Minimum direct gap and Poisson's ratio for crystals that contain oxygen

The table below lists the minimum direct gap and Poisson's ratio of 10 crystals that contain oxygen. All values were calculated with optB88-vdW in SIESTA.

| crystal | structure | minimum direct gap (eV) | Poisson's ratio |
|---|---|---|---|
| SnO2 | Pbcn | 0.5 | 0.308 |
| GeO2 | P4_2/mnm | 0.6 | 0.267 |
| TiO2 | P4_2/mnm | 1.8 | 0.297 |
| AlIO | Pmmn | 2.1 | 0.239 |
| KTaO3 | cubic perovskite | 2.7 | 0.229 |
| Mg3ZnO4 | Cmmm | 3.4 | 0.215 |
| ZrO2 | P4_2/mnm | 3.4 | 0.306 |
| HfSO | P2_13 | 3.4 | 0.322 |
| LaGaO3 | cubic perovskite | 3.5 | 0.250 |
| HfO2 | P4_2/nmc | 4.7 | 0.397 |

If you compare the minimum direct gap with the Poisson's ratio, no clear pattern shows up in this table. The Poisson's ratio runs from 0.215 for Mg3ZnO4 up to 0.397 for HfO2.